Computed Fermi velocity and density of states near the Fermi level of crystals of the CsCl type

Calculated values (PBEsol, FLEUR) of the Fermi velocity and density of states near the Fermi level are listed for 19 crystals of the CsCl type. Structures: relaxed with r2SCAN before these calculations. Mean atomic mass: taken from the formula, not from the calculations.

| crystal | mean Fermi velocity (×10⁵ m/s) | DOS within 0.2 eV of the Fermi level (states/eV per atom) | mean atomic mass (u) |
|---|---|---|---|
| TiSi | 2.5 | 1.6 | 38 |
| GaCo | 2.7 | 0.7 | 64 |
| IrSi | 3.2 | 1.2 | 110 |
| ScZn | 3.4 | 1.0 | 55 |
| TiFe | 4.0 | 0.3 | 52 |
| LuZn | 4.2 | 0.8 | 120 |
| AuPt | 4.3 | 0.8 | 196 |
| PbS | 4.5 | 0.3 | 120 |
| SrMg | 4.7 | 0.9 | 56 |
| VRe | 5.3 | 0.5 | 119 |
| VW | 5.8 | 0.8 | 117 |
| NiSn | 6.0 | 0.6 | 89 |
| VMo | 6.7 | 0.7 | 73 |
| SrTl | 7.8 | 0.6 | 146 |
| GaPd | 8.9 | 0.3 | 88 |
| PdBi | 10.1 | 0.4 | 158 |
| GaAg | 11.6 | 0.4 | 89 |
| LiHg | 12.0 | 0.3 | 104 |
| ZnAg | 14.6 | 0.2 | 87 |

- Fermi velocity: maximum 14.6 ×10⁵ m/s (ZnAg), minimum 2.5 ×10⁵ m/s (TiSi).
- Crystals with a higher Fermi velocity mostly have a lower density of states near the Fermi level.
- This does not hold for VMo and TiFe. The Fermi velocity of VMo, 6.7 ×10⁵ m/s, exceeds the 4.0 ×10⁵ m/s of TiFe, but the density of states near the Fermi level of VMo is higher: 0.7 states/eV per atom against 0.3 states/eV per atom.